## Surface energy and mean nearest-neighbour distance: results for films with (100) faces

This table covers 10 films with (100) faces. Listed are surface energy and mean nearest-neighbour distance, calculated at the SevenNet-0 level with SevenNet 0.13.0.

```json
[
  {"crystal": "ZrGa3(100)", "crystal structure": "I4/mmm", "film": "3.9 Å", "surface energy (J/m²)": 1.27, "mean nearest-neighbour distance (Å)": 2.85},
  {"crystal": "TiSiO4(100)", "crystal structure": "Pmn2_1", "film": "8.5 Å", "surface energy (J/m²)": 1.25, "mean nearest-neighbour distance (Å)": 1.74},
  {"crystal": "Hg5TeSe4(100)", "crystal structure": "I-4m2", "film": "4.4 Å", "surface energy (J/m²)": 0.05, "mean nearest-neighbour distance (Å)": 2.62},
  {"crystal": "Fe2B(100)", "crystal structure": "I4/mcm", "film": "10.0 Å", "surface energy (J/m²)": 3.00, "mean nearest-neighbour distance (Å)": 2.12},
  {"crystal": "AlNi(100)", "crystal structure": "C2/m", "film": "5.3 Å", "surface energy (J/m²)": 1.94, "mean nearest-neighbour distance (Å)": 2.44},
  {"crystal": "SrCu2O3(100)", "crystal structure": "Cmmm", "film": "3.9 Å", "surface energy (J/m²)": 0.80, "mean nearest-neighbour distance (Å)": 1.98},
  {"crystal": "KLaTi2O6(100)", "crystal structure": "I-42m", "film": "5.5 Å", "surface energy (J/m²)": 0.53, "mean nearest-neighbour distance (Å)": 1.99},
  {"crystal": "BaCo2Ge2(100)", "crystal structure": "I4/mmm", "film": "4.0 Å", "surface energy (J/m²)": 0.81, "mean nearest-neighbour distance (Å)": 2.49},
  {"crystal": "GeSnO4(100)", "crystal structure": "Cmmm", "film": "6.5 Å", "surface energy (J/m²)": 0.79, "mean nearest-neighbour distance (Å)": 1.91},
  {"crystal": "Sc5InN6(100)", "crystal structure": "C2/m", "film": "9.6 Å", "surface energy (J/m²)": 2.28, "mean nearest-neighbour distance (Å)": 2.14}
]
```

Fe2B(100) has the highest surface energy, 3.00 J/m², and Hg5TeSe4(100) the lowest, 0.05 J/m². In this table, surface energy and mean nearest-neighbour distance show no clear relation.